Below: Fermi velocity and density of states near the Fermi level for 9 crystals of space group R-3m, as calculated with PBE in FLEUR MaX-R8.1. Geometry: relaxed with r2SCAN prior to the calculations recorded here. Unlike the other columns, the mean atomic mass followed directly from the formula.

| crystal | mean Fermi velocity (×10⁵ m/s) | mean atomic mass (u) | DOS within 0.2 eV of the Fermi level (states/eV per atom) |
|---|---|---|---|
| In2PTe | 11.263 | 97.1 | 0.22 |
| In2TeO | 5.134 | 93.3 | 0.32 |
| TaMo3 | 7.365 | 117.2 | 0.46 |
| HgAsSe2 | 7.299 | 108.4 | 0.47 |
| AlIr | 6.873 | 109.6 | 0.53 |
| GaAgTe2 | 6.512 | 108.2 | 0.54 |
| HfTaSi2 | 4.635 | 103.9 | 0.55 |
| HfNbSi2 | 4.007 | 81.9 | 0.57 |
| HfVSi2 | 2.703 | 71.4 | 0.84 |

A higher density of states near the Fermi level tended to go with a lower Fermi velocity in this table. Against this tendency, the Fermi velocity of HgAsSe2 (7.299 ×10⁵ m/s) was higher than that of In2TeO (5.134 ×10⁵ m/s), even though HgAsSe2 had the higher density of states near the Fermi level (0.47 states/eV per atom against 0.32 states/eV per atom).

Down the group, step by step, the Fermi velocity went up without exception: HfVSi2 2.703 ×10⁵ m/s, HfNbSi2 4.007 ×10⁵ m/s, HfTaSi2 4.635 ×10⁵ m/s. The highest Fermi velocity in the table was found for In2PTe, at 11.263 ×10⁵ m/s. The lowest Fermi velocity was that of HfVSi2, at 2.703 ×10⁵ m/s.